Density, formation energy and mean nearest-neighbour distance in a set of crystals of three elements

The table covers 6 crystals of three elements. Its columns give the density, formation energy and mean nearest-neighbour distance, computed with PET-OMAD-S in UPET 0.3.1.

```
crystal            density (g/cm³)  formation energy (eV/atom)  mean nearest-neighbour distance (Å)
HfSi2C3 (Imm2)                6.21                       0.259                                 1.84
ZnGa3N4 (P-43m)               5.98                      -0.313                                 1.95
AlGaSe3 (Cm)                  5.01                      -0.621                                 2.44
LiInSe2 (Pna2_1)              4.49                      -0.839                                 2.54
Sc2Al5Rh (I4/mmm)             4.18                      -0.561                                 2.83
BaAl2Si2 (Pnma)               3.60                      -0.310                                 2.66
```

Compare the mean nearest-neighbour distance with the density. In most cases the crystal whose mean nearest-neighbour distance is larger has the lower density. Sc2Al5Rh and BaAl2Si2 break the pattern. With 2.83 Å against 2.66 Å, Sc2Al5Rh has the larger mean nearest-neighbour distance. Its density of 4.18 g/cm³ is higher than the 3.60 g/cm³ of BaAl2Si2. The highest density belongs to HfSi2C3, with 6.21 g/cm³. The lowest density belongs to BaAl2Si2, with 3.60 g/cm³. The mean density is 4.26 g/cm³ for the 3 crystals that contain aluminium, and 5.56 g/cm³ for the rest.